### Crystals of space group F-43m: mean nearest-neighbour distance, density and formation energy

For 14 crystals of space group F-43m, the mean nearest-neighbour distance, density and formation energy were calculated with r2SCAN using VASP 6.6.1. The results are given in the table. The mean atomic mass in the table is determined by the composition alone and is not an output of the calculations.

| crystal | mean nearest-neighbour distance (Å) | mean atomic mass (u) | density (g/cm³) | formation energy (eV/atom) |
|---|---|---|---|---|
| Li6PIO5 | 1.871 | 21.50 | 3.144 | −2.3211 |
| RbKInCuCl6 | 2.709 | 51.56 | 3.361 | −1.5764 |
| NaYCo4O8 | 1.953 | 33.97 | 5.398 | −1.8011 |
| NaLaHfPbO6 | 2.214 | 64.36 | 7.570 | −2.5748 |
| MgSc4CdS8 | 2.516 | 40.93 | 3.083 | −1.9504 |
| Li2AgSb | 2.858 | 60.88 | 5.623 | −0.5251 |
| LaTiAlPbO6 | 2.075 | 51.70 | 7.455 | −3.1063 |
| In5AgSe8 | 2.651 | 93.84 | 5.865 | −0.6356 |
| Sc2InPd | 2.930 | 77.79 | 6.669 | −0.4916 |
| Na2AlIn | 3.072 | 46.95 | 3.493 | −0.0846 |
| Hf5SiN8 | 2.000 | 73.76 | 9.977 | −1.7375 |
| LiLaHfTiO6 | 2.118 | 46.82 | 6.234 | −3.3822 |
| Li2GaAu | 2.669 | 70.14 | 7.957 | −0.5490 |
| AlGaFe4O8 | 1.892 | 32.01 | 5.167 | −1.9797 |

- A higher formation energy is mostly accompanied by a larger mean nearest-neighbour distance in this table.
- An exception is NaYCo4O8: its formation energy is higher than that of NaLaHfPbO6 (−1.8011 eV/atom against −2.5748 eV/atom), yet its mean nearest-neighbour distance is smaller (1.953 Å against 2.214 Å).
- For MgSc4CdS8 and AlGaFe4O8, the formation energy differs only slightly (−1.9504 eV/atom against −1.9797 eV/atom), whereas the mean nearest-neighbour distance differs considerably (2.516 Å against 1.892 Å).
- The largest mean nearest-neighbour distance in the table is found for Na2AlIn, with 3.072 Å. The smallest mean nearest-neighbour distance is that of Li6PIO5, with 1.871 Å.